Calculated values: band gap and effective electron mass of crystals of space group Cm

Calculation setup: PBE, code GPAW. The table gives band gap and effective electron mass for 9 crystals of space group Cm. The structures had been relaxed with LDA beforehand.

| crystal | band gap (eV) | electron mass (mₑ) |
|---|---|---|
| ScGa2PO7 | 4.231 | 0.472 |
| Mg2Zn3O5 | 1.681 | 0.255 |
| ScInN2 | 1.517 | 0.253 |
| Al2GaInSe6 | 1.437 | 0.230 |
| Zn5CdTeSe3S2 | 0.861 | 0.125 |
| Zn5CdTe2Se3S | 1.042 | 0.113 |
| Zn5CdTe3Se3 | 0.854 | 0.100 |
| GaAlSb2 | 0.421 | 0.093 |
| Ga2In4As3P3 | 0.435 | 0.040 |

Effective electron mass ranges from 0.040 mₑ for Ga2In4As3P3 to 0.472 mₑ for ScGa2PO7. Crystals with a larger effective electron mass tend to have a larger band gap as well, though not without exceptions. Compare Zn5CdTeSe3S2 with Zn5CdTe2Se3S: effective electron mass 0.125 mₑ against 0.113 mₑ, so Zn5CdTeSe3S2 has the larger effective electron mass. Its band gap, 0.861 eV, is still smaller than the 1.042 eV of Zn5CdTe2Se3S.